### Crystals of space group Pmm2 that contain carbon: Poisson's ratio, lattice parameter a and maximum zone-centre phonon frequency without LO shift

This table covers 16 crystals of space group Pmm2 that contain carbon. Its columns give the Poisson's ratio, lattice parameter a and maximum zone-centre phonon frequency without LO shift, computed with MACE-MPA-0 using MACE 0.3.16. Keep in mind that the mean atomic mass is not computed. It is fixed by the formula.

```
crystal    Poisson's ratio  mean atomic mass (u)  a (Å)  max. phonon at Γ, no LO shift (cm⁻¹)
NbW2MoC4            0.3147                  75.6  2.915                                621.74
NbCrW2C4            0.3147                  70.1  2.886                                615.75
HfNbW2C4            0.3390                  85.9  2.984                                615.05
TiNbW2C4            0.3279                  69.6  2.948                                609.34
VWC2                0.2963                  64.7  2.770                                606.14
TiWC2               0.3239                  63.9  2.781                                600.82
Ta2WMoC4            0.3238                  86.2  2.856                                589.36
Hf2Ti2CN3           0.2453                  63.3  3.143                                571.05
TiNbCN              0.3561                  41.7  2.792                                531.12
NbVCN               0.3487                  42.5  2.766                                530.08
TaNbC2              0.3730                  74.5  2.889                                504.85
VWCN                0.3174                  65.2  2.764                                489.39
Ti2SiC              0.4250                  34.0  2.730                                433.61
Ta2SiC              0.3712                 100.5  2.848                                385.66
NbCrSiC             0.3653                  46.2  2.647                                358.71
TaNbSiC             0.3605                  78.5  2.862                                324.10
```

In the table, Ti2SiC has the highest Poisson's ratio. That value is 0.4250. At the other end sits Hf2Ti2CN3, with 0.2453. The maximum zone-centre phonon frequency without LO shift and the Poisson's ratio tend to go opposite ways. A higher maximum zone-centre phonon frequency without LO shift usually comes with a lower Poisson's ratio. There can be exceptions. HfNbW2C4 and Hf2Ti2CN3 break the pattern. The maximum zone-centre phonon frequency without LO shift of HfNbW2C4 is higher: 615.05 cm⁻¹ against 571.05 cm⁻¹. But its Poisson's ratio is higher: 0.3390 against 0.2453. Look at the 4 crystals that contain silicon. On average their Poisson's ratio is 0.3805. For the rest it is 0.3234.